The table lists the density of states near the Fermi level, change in volume per atom and substitution energy of 7 cadmium-doped crystals, calculated with r2SCAN+D3(BJ) in the unnamed plane-wave code.

```
crystal   crystal structure                      defect  DOS within 0.4 eV of the Fermi level (states/eV per atom)  change in volume (%)  substitution energy (eV)
Al4CuPt                R-3m  Cd-doped, cell of 24 atoms                                                      0.332                   1.7                     1.276
In2Ag                I4/mcm  Cd-doped, cell of 24 atoms                                                      0.359                   1.4                     0.262
Nb2GaC             P6_3/mmc  Cd-doped, cell of 32 atoms                                                      0.383                   1.2                     1.099
Al3Ru2               I4/mmm  Cd-doped, cell of 45 atoms                                                      0.301                   1.0                     2.633
TiSe2             CdI2 type  Cd-doped, cell of 27 atoms                                                      0.292                   1.0                     4.029
ThAl2Au2             P4/nmm  Cd-doped, cell of 30 atoms                                                      0.353                   0.8                     1.671
AgSe            zinc blende  Cd-doped, cell of 32 atoms                                                      0.766                   0.7                    −1.501
```

Crystals with a higher density of states near the Fermi level mostly have a lower substitution energy. The tendency does not hold for Cd-doped Nb2GaC and Cd-doped In2Ag. Although Cd-doped Nb2GaC has a higher density of states near the Fermi level (0.383 states/eV per atom against 0.359 states/eV per atom), its substitution energy of 1.099 eV is higher than the 0.262 eV of Cd-doped In2Ag. Cd-doped AgSe has the highest density of states near the Fermi level in the table, 0.766 states/eV per atom, and Cd-doped TiSe2 has the lowest density of states near the Fermi level, 0.292 states/eV per atom.

All defects here are neutral, and their energies are for atoms exchanged with the pure elements.